The table below lists distance to the site's neighbours, substitution energy and change in volume per atom for 8 point defects in crystals that contain silicon. All values were calculated at the MACE-MPA-0 level with MACE.

```
crystal	crystal structure	defect	mean distance to neighbours (Å)	substitution energy (eV)	change in volume (%)
Si4Ge3C	Pm	S-doped, cell of 32 atoms	2.511	-1.59	3.77
Mg2SiGeN4	P2_1	C-doped, cell of 32 atoms	2.001	3.02	0.72
TiSiO4	P2	Sb-doped, cell of 36 atoms	1.972	6.24	-1.27
Si5GeN8	I-4	Al-doped, cell of 56 atoms	1.883	0.19	0.51
TiSi2	Cmcm	W-doped, cell of 30 atoms	2.657	1.40	-0.96
ZrTiCoSi2	I-4m2	Hf-doped, cell of 25 atoms	3.077	0.32	-0.21
Si5Pb	P3m1	Ga-doped, cell of 24 atoms	2.394	-1.20	-3.39
BaSi2	P4_132	Zn-doped, cell of 24 atoms	2.499	-0.14	0.63
```

- The distance to the site's neighbours ranges from 1.883 Å for Al-doped Si5GeN8 to 3.077 Å for Hf-doped ZrTiCoSi2.
- In these data the substitution energy is not a useful indicator of the distance to the site's neighbours.
- The mean distance to the site's neighbours is 2.132 Å over the 3 crystals that contain germanium and 2.520 Å over all other entries.

Energies are for neutral defects, with the pure elements as the source and sink of exchanged atoms.